# Calculated change in volume per atom and maximum atomic spin moment of point defects in crystals that contain calcium

For each of 8 point defects in crystals that contain calcium, the change in volume per atom and maximum atomic spin moment were calculated using PBEsol as implemented in the unnamed code, and the results are collected in the following table.

| crystal | crystal structure | defect | change in volume (%) | max. spin moment of an atom (μB) |
|---|---|---|---|---|
| CaFe2Si4O12 | C2 | F-doped, cell of 38 atoms | 1.0 | 3.69 |
| CaF2 | fluorite | Ru-doped, cell of 24 atoms | -0.2 | 3.21 |
| CaV2O5 | Pmmn | S-doped, cell of 32 atoms | 3.0 | 0.93 |
| Ca2SnO4 | Pbam | V-doped, cell of 28 atoms | -2.4 | 0.79 |
| CaZnO2 | P3m1 | Cu-doped, cell of 48 atoms | -1.7 | 0.55 |
| CaSnO3 | R-3 | P-doped, cell of 40 atoms | 3.0 | 0.46 |
| CaGa2O4 | spinel | Na-doped, cell of 28 atoms | -0.5 | 0.18 |
| SrCaSb | I4/mmm | Sn-doped, cell of 30 atoms | 0.0 | 0.03 |

The data do not reveal any clear connection between the change in volume per atom and the maximum atomic spin moment.